## Mean nearest-neighbour distance and surface energy computed for films that contain arsenic

For 11 films that contain arsenic, the table gives the mean nearest-neighbour distance and surface energy as calculated in UPET at the PET-OMat-S level.

| crystal | crystal structure | film | mean nearest-neighbour distance (Å) | surface energy (J/m²) |
|---|---|---|---|---|
| CuAgAs2Te2(100) | Pmn2_1 | 4.4 Å | 2.49 | 0.2 |
| Ga2BiAs(11-20) | R3m | 4.2 Å | 2.52 | 0.3 |
| AlIn4As5(010) | Cm | 4.3 Å | 2.55 | 0.4 |
| In5As2P3(11-20) | R3m | 4.2 Å | 2.55 | 0.4 |
| Ga3In3Sb2As4(010) | Cm | 6.4 Å | 2.57 | 0.5 |
| Ga3AsP2(11-20) | P3m1 | 3.9 Å | 2.34 | 0.5 |
| GaAs(110) | zinc blende | 14.1 Å | 2.48 | 0.5 |
| AlGa2As2P(010) | Imm2 | 17.8 Å | 2.42 | 0.6 |
| Ca2Y2As2C(11-20) | P-6m2 | 10.4 Å | 2.61 | 0.7 |
| Al3As2P(100) | I-4m2 | 5.9 Å | 2.41 | 0.8 |
| TaNb3AsP3(010) | Cm | 8.4 Å | 2.50 | 2.5 |

Ca2Y2As2C(11-20) has the largest mean nearest-neighbour distance in the table, 2.61 Å, and Ga3AsP2(11-20) has the smallest mean nearest-neighbour distance, 2.34 Å. In this table the mean nearest-neighbour distance and the surface energy show no clear relation. CuAgAs2Te2(100) and TaNb3AsP3(010) share almost the same mean nearest-neighbour distance (2.49 Å and 2.50 Å). The surface energy still differs clearly, 0.2 J/m² for CuAgAs2Te2(100) against 2.5 J/m² for TaNb3AsP3(010).